Distance to the site's neighbours and density of states near the Fermi level of point defects in crystals that contain nitrogen

This table holds the distance to the site's neighbours and density of states near the Fermi level of 8 point defects in crystals that contain nitrogen. The numbers come from MS2 calculations run in VASP.

```
crystal     crystal structure                     defect  mean distance to neighbours (Å)  DOS within 0.4 eV of the Fermi level (states/eV per atom)
MoN                  P6_3/mmc                      25% O                             2.29                                                      0.539
Zr2N                   rutile                     25% Nb                             2.18                                                      0.464
Zr2TiN3                 P-3m1                    8.33% F                             2.38                                                      0.392
Hf5CN4                   Immm                     25% Cl                             3.00                                                      0.389
TaNbCN                     Pm                      25% O                             2.27                                                      0.351
ZrHf3Al2N2               P3m1                   12.5% Ga                             3.05                                                      0.330
Zr2Hf3N5                 Immm                      20% C                             2.27                                                      0.283
Ga2AsN                    R3m  C-doped, cell of 28 atoms                             2.04                                                      0.120
```

MoN with 25% O has the highest density of states near the Fermi level in the table, with 0.539 states/eV per atom. C-doped Ga2AsN has the lowest density of states near the Fermi level, with 0.120 states/eV per atom. The density of states near the Fermi level does not tell you much about the distance to the site's neighbours here. We see no clear trend. The density of states near the Fermi level of Zr2TiN3 with 8.33% F is 0.392 states/eV per atom. That of Hf5CN4 with 25% Cl is 0.389 states/eV per atom, almost the same. Still, their distance to the site's neighbours values differ clearly: 2.38 Å and 3.00 Å.